Crystals of three elements and their density, minimum direct gap, formation energy and effective electron mass

We calculated density, minimum direct gap, formation energy and effective electron mass for 7 crystals of three elements with LDA, using VASP, and put the results in the table below.

| crystal | density (g/cm³) | minimum direct gap (eV) | formation energy (eV/atom) | electron mass (mₑ) |
|---|---|---|---|---|
| HgPbS2 (R3m) | 6.80 | 0.85 | −0.2625 | 0.2 |
| Al3Ga2Sb5 (R3m) | 4.85 | 0.56 | −0.1285 | 0.1 |
| CaHfO3 (Pnma) | 7.28 | 4.46 | −3.8321 | 0.8 |
| TiZnN2 (I-42d) | 5.09 | 2.45 | −1.1233 | 0.7 |
| Al2InN3 (P-3m1) | 6.14 | 2.24 | −0.9687 | 0.4 |
| In2Si3O9 (P6_3/mcm) | 4.49 | 2.35 | −2.6473 | 0.4 |
| Al4AsP3 (R3m) | 2.76 | 2.12 | −0.5653 | 0.3 |

Of all the crystals listed, CaHfO3 comes out with the largest minimum direct gap, 4.46 eV, while Al3Ga2Sb5 has the smallest, 0.56 eV. In most cases, a crystal with a larger effective electron mass also has a larger minimum direct gap.